This page lists the outward shift of the neighbours, defect formation energy and maximum shift of a host atom of 13 point defects in crystals that contain iridium. I calculated all values with PET-OMAD-S in UPET.

| crystal | crystal structure | defect | mean outward shift of neighbours (Å) | defect formation energy (eV) | max. shift of a host atom (Å) |
|---|---|---|---|---|---|
| TiIr2RuO8 | Cmm2 | Ti-on-Ir antisite (site 2 of 2), cell of 24 atoms | -0.014 | -6.313 | 0.1 |
| La8Pt5Ir | I-4 | Pt-on-La antisite (next to 3 Pt), cell of 28 atoms | -0.752 | 0.610 | 0.8 |
| LiGa2Ir | I4/mmm | Li vacancy, +1.5% biaxial strain in the (001) plane, cell of 31 atoms | -0.045 | 0.814 | 0.1 |
| LaIr3Ge2 | P6/mmm | Ir vacancy, cell of 35 atoms | -0.047 | 0.924 | 0.1 |
| Ir2RuWO8 | Cmmm | Ir vacancy, cell of 23 atoms | 0.153 | 0.929 | 0.2 |
| Zr2Ir | I4/mcm | Ir vacancy, cell of 23 atoms | -0.019 | 1.032 | 0.0 |
| Sr3Ir2O7 | Ccce | Ir vacancy, cell of 47 atoms | 0.042 | 1.191 | 0.7 |
| Cu7Ir | P4/mmm | Cu vacancy (site 2 of 4), cell of 31 atoms | -0.033 | 1.631 | 0.1 |
| Ti5Ir6Mo | Pm | Ir vacancy (site 4 of 6), cell of 23 atoms | -0.041 | 2.352 | 0.2 |
| Li2InIr | F-43m | In vacancy, cell of 31 atoms | -0.368 | 2.512 | 0.8 |
| PtIrW2 | Pmm2 | Pt vacancy, cell of 31 atoms | -0.038 | 3.502 | 0.1 |
| LaIr3B2 | P6/mmm | La vacancy, cell of 35 atoms | -0.031 | 3.603 | 0.2 |
| LaScIr4 | F-43m | Ir-on-Sc antisite, cell of 24 atoms | -0.003 | 4.094 | 0.3 |

I looked for a link between defect formation energy and outward shift of the neighbours here and did not find a clear one. For the crystals that contain oxygen, 3 in all, the outward shift of the neighbours averages 0.060 Å. For the remaining ones it averages -0.138 Å.